**Work function and surface energy of films with (11-20) faces that contain arsenic**

This entry collects calculated values of the work function and surface energy for 11 films with (11-20) faces that contain arsenic. All calculations were carried out in SIESTA 5.4.2 at the PBE level.

```
crystal            crystal structure   film  work function (eV)  surface energy (J/m²)
BeGeAs2(11-20)                   R3m  5.8 Å                 5.2                  0.796
GaBAs2(11-20)                   P3m1  5.6 Å                 4.7                  0.448
CaAl2GaAs(11-20)                P3m1  6.3 Å                 3.7                  0.733
NaSn2As2(11-20)                 R-3m  4.1 Å                 4.0                  0.502
AlBSbAs(11-20)                   R3m  5.8 Å                 4.8                  0.818
Ba2AuPtAs2(11-20)              P-6m2  6.7 Å                 3.0                  0.774
GaAs(11-20)                NiAs type  3.8 Å                 5.1                  0.175
ZnPtAs2(11-20)                   R3m  6.1 Å                 4.8                  0.390
In2SbAs(11-20)                  R-3m  4.1 Å                 4.6                  0.348
CoAgAs4(11-20)                  R-3m  4.2 Å                 4.7                  0.320
NiSnAs2(11-20)                   R3m  8.0 Å                 4.3                  0.316
```

No consistent relation between the surface energy and the work function can be seen in these data. The work function ranges from 3.0 eV for Ba2AuPtAs2(11-20) to 5.2 eV for BeGeAs2(11-20).